**Table of volume per atom and shortest interatomic distance for crystals of three elements**

Below are 11 crystals of three elements with their volume per atom and shortest interatomic distance, all computed with PBEsol using the unnamed code.

```
crystal         structure  volume per atom (Å³)  shortest distance (Å)
AlHO2              Cmc2_1                  7.92                   1.02
AlHO2                Pnnm                  6.93                   1.21
VCu3O4              I-42m                 11.26                   1.76
Ti2InB2             P-6m2                 12.66                   1.76
LaFeO3   cubic perovskite                 11.05                   1.90
ScAl3C3          P6_3/mmc                 11.50                   1.93
BiFeO3                R3m                 13.14                   1.94
Ti3AlC2          P6_3/mmc                 12.43                   2.06
Mo5SiB2            I4/mcm                 12.39                   2.06
Ti2CS            P6_3/mmc                 12.09                   2.14
PbBrF          PbFCl type                 20.90                   2.52
```

Crystals with a larger volume per atom tend to have a larger shortest interatomic distance. The tendency fails for Ti2InB2 compared with Ti2CS. Its volume per atom is larger (12.66 Å³ against 12.09 Å³), but its shortest interatomic distance is smaller (1.76 Å against 2.14 Å). If the table is split, the 5 crystals that contain oxygen come to a mean shortest interatomic distance of 1.57 Å, the rest to 2.08 Å. PbBrF has the largest shortest interatomic distance in the table (2.52 Å), and AlHO2 (Cmc2_1) has the smallest shortest interatomic distance (1.02 Å).